The mean nearest-neighbour distance and formation energy in the following table are calculated values. They were obtained with r2SCAN in VASP for 18 crystals that contain ruthenium. The mean atomic mass follows from the formula of each crystal, so it is not a calculated result.

| crystal | structure | mean nearest-neighbour distance (Å) | formation energy (eV/atom) | mean atomic mass (u) |
|---|---|---|---|---|
| NiRu3 | Pmm2 | 2.58 | 0.1028 | 90 |
| CdRuP2 | R3m | 2.31 | 0.0032 | 69 |
| Hf3Ru2 | P6_3/m | 2.61 | -0.2557 | 148 |
| FeRuSi4 | P4/mmm | 2.36 | -0.2647 | 45 |
| TaNb4Ru5 | P2/m | 2.64 | -0.3309 | 106 |
| Al4Pt2Ru2Mo | P3m1 | 2.49 | -0.3450 | 88 |
| Co3RuSi8 | Cmmm | 2.31 | -0.3637 | 42 |
| TaAl2Ru | I-4m2 | 2.77 | -0.3876 | 84 |
| Co2PtRuSi8 | Pmmm | 2.32 | -0.4010 | 53 |
| V2Ru3MoSi3 | Amm2 | 2.44 | -0.4514 | 65 |
| Ru5Si4Ge | R-3m | 2.51 | -0.5478 | 69 |
| ScRu | CsCl type | 2.77 | -0.5750 | 73 |
| AlGaRu | Fdd2 | 2.56 | -0.6302 | 66 |
| HfRuSi | P-62m | 2.56 | -0.9951 | 103 |
| RuPbO3 | P6_3/mmc | 2.12 | -1.1048 | 71 |
| IrRu3O8 | Cmmm | 1.94 | -1.1624 | 52 |
| IrRuMo2O8 | P2/m | 1.96 | -1.5830 | 51 |
| TiRuPb2O6 | I4/m | 2.11 | -1.8751 | 66 |

Compare NiRu3 and Hf3Ru2. Their mean nearest-neighbour distance is almost equal, at 2.58 Å and 2.61 Å, while the mean atomic mass is 90 u for NiRu3 and 148 u for Hf3Ru2. As a tendency, a crystal with a larger mean nearest-neighbour distance also has a higher mean atomic mass. One exception is FeRuSi4, whose mean nearest-neighbour distance of 2.36 Å is larger than the 2.11 Å of TiRuPb2O6, whilst its mean atomic mass, 45 u, is lower than 66 u.